## Calculated maximum zone-centre phonon frequency without LO shift, elastic constant C44 and Poisson's ratio of crystals of three elements

For 15 crystals of three elements, the following table gives the maximum zone-centre phonon frequency without LO shift, elastic constant C44 and Poisson's ratio. All values were calculated with BEEF-vdW, using VASP 6.6.1.

| crystal | max. phonon at Γ, no LO shift (cm⁻¹) | C44 (GPa) | Poisson's ratio |
|---|---|---|---|
| Y3GaO (Pm-3m) | 415 | 43.9 | 0.26 |
| TaCuRu2 (Heusler) | 191 | 117.5 | 0.35 |
| Sr2PbO4 (I4/mmm) | 582 | 46.6 | 0.27 |
| Fe2CoGe (F-43m) | 255 | 123.4 | 0.31 |
| FeCo2Pb (Heusler) | 189 | 58.0 | 0.35 |
| Hf3CuN4 (Pm-3m) | 532 | 123.2 | 0.26 |
| Sr2SiO4 (I4/mmm) | 583 | 71.8 | 0.24 |
| LuGaO3 (cubic perovskite) | 727 | 91.7 | 0.27 |
| MgHf3N4 (Pm-3m) | 524 | 162.7 | 0.21 |
| Ti4C3N (Pm-3m) | 591 | 185.2 | 0.20 |
| ZnFeCo2 (Heusler) | 258 | 131.8 | 0.32 |
| Hf3CdN4 (Pm-3m) | 551 | 122.2 | 0.25 |
| NaBeBi (P6_3/mmc) | 471 | 8.7 | 0.23 |
| Fe2CoSn (F-43m) | 238 | 98.2 | 0.32 |
| Ba3InO (Pm-3m) | 147 | 19.0 | 0.29 |

By and large, the maximum zone-centre phonon frequency without LO shift falls as the Poisson's ratio rises in this table, so that a higher Poisson's ratio usually means a lower maximum zone-centre phonon frequency without LO shift. Not every pair fits, however. For LuGaO3 and MgHf3N4 the Poisson's ratio is 0.27 and 0.21, and the maximum zone-centre phonon frequency without LO shift is 727 cm⁻¹ and 524 cm⁻¹, so the higher Poisson's ratio here goes with the higher maximum zone-centre phonon frequency without LO shift. Likewise, Sr2PbO4 and NaBeBi do not follow the pattern. The Poisson's ratio of Sr2PbO4 is higher than that of NaBeBi (0.27 and 0.23 respectively), whereas its maximum zone-centre phonon frequency without LO shift is higher (582 cm⁻¹ against 471 cm⁻¹). The 4 crystals that contain iron have a mean Poisson's ratio of 0.33, the others one of 0.26.